## A table of mean nearest-neighbour distances for crystals that contain bismuth

For 8 crystals that contain bismuth we ran PBE+D3(BJ) calculations in GPAW. The table shows the resulting mean nearest-neighbour distances. The mean atomic mass is not a calculated result. It follows directly from the formula.

```
crystal,mean nearest-neighbour distance (Å),mean atomic mass (u)
Nb2BiSbCl16 (C2),2.384,54.2
LiBiS2 (P4/mmm),2.694,70.0
NaBiS2 (R-3m),2.839,74.0
Bi2Se2S (R-3m),2.876,121.6
Bi4Te3S3 (Cm),2.923,131.5
BiSbI6 (R-3),3.042,136.5
BiSe (P2_1/c),2.755,144.0
BiTeI (P2_1/c),3.003,154.5
```

There is a trend here. As the mean nearest-neighbour distance goes up, the mean atomic mass tends to go up too. Expect some exceptions. The trend does not hold for every pair. Compare Bi2Se2S with BiSe. The mean nearest-neighbour distance of Bi2Se2S is 2.876 Å, that of BiSe is 2.755 Å. But the mean atomic mass of Bi2Se2S is lower, at 121.6 u against 144.0 u. For BiSbI6 the mean nearest-neighbour distance is 3.042 Å. No crystal in the table goes above that. For Nb2BiSbCl16 it is 2.384 Å, and none goes below.